Table of change in volume per atom, distance to the site's neighbours and maximum atomic spin moment for point defects in crystals that contain oxygen

The table lists the change in volume per atom, distance to the site's neighbours and maximum atomic spin moment of 18 point defects in crystals that contain oxygen, calculated with HSE06 in the unnamed code.

```
crystal     crystal structure                      defect  change in volume (%)  mean distance to neighbours (Å)  max. spin moment of an atom (μB)
BaNi2As2O8                R-3  Ge-doped, cell of 52 atoms                 0.344                            1.758                             1.748
LiNbO3                    R3c                      25% Si                 0.119                            1.799                             1.099
BaNiO2                   Cmcm                    6.25% Al                 0.142                            1.836                             0.581
Ta2O5                    Pmmn                    12.5% Mn                -2.125                            1.884                             2.631
SiO2                 P4_12_12                    12.5% Nb                10.309                            1.899                             0.450
VO2                  P4_2/mnm  Ti-doped, cell of 24 atoms                 0.527                            1.946                             0.907
MgWO4                    P2/c                    12.5% Cu                 0.060                            2.099                             0.807
AlCuO2               P6_3/mmc  Se-doped, cell of 32 atoms                 5.240                            2.103                             0.354
LuVO4                I4_1/amd                     12.5% P                14.493                            2.184                             0.403
In2O3                    R-3c                    6.25% Li                 0.072                            2.196                             0.574
LaGaO3                   R-3c                     4.17% P                 3.952                            2.231                             0.375
PbTiO3                 P2_1/m  Sb-doped, cell of 30 atoms                -0.615                            2.317                             0.688
SrTiO3                 I4/mcm  Ba-doped, cell of 40 atoms                 6.914                            2.324                             0.345
Li2O                     Pnma  Cd-doped, cell of 48 atoms                 6.615                            2.335                             0.166
CaRuPb2O6                 R-3  Bi-doped, cell of 30 atoms                 0.792                            2.356                             1.719
ZrO2                   Pca2_1  Ca-doped, cell of 24 atoms                 3.411                            2.374                             0.614
TiO2                 I4_1/amd  As-doped, cell of 30 atoms                 6.409                            2.431                             0.419
BaTiO3                    R3m  Ge-doped, cell of 35 atoms                 7.197                            2.448                             0.677
```

The change in volume per atom mostly falls as the maximum atomic spin moment rises, being smaller in crystals whose maximum atomic spin moment is larger. Ge-doped BaNi2As2O8 is an exception: its maximum atomic spin moment is larger than that of Sb-doped PbTiO3 (1.748 μB against 0.688 μB), yet its change in volume per atom is larger (0.344 % against -0.615 %). Another exception concerns Bi-doped CaRuPb2O6, whose maximum atomic spin moment of 1.719 μB is larger than the 0.574 μB of In2O3 with 6.25% Li, but whose change in volume per atom of 0.792 % is larger than the 0.072 % of In2O3 with 6.25% Li.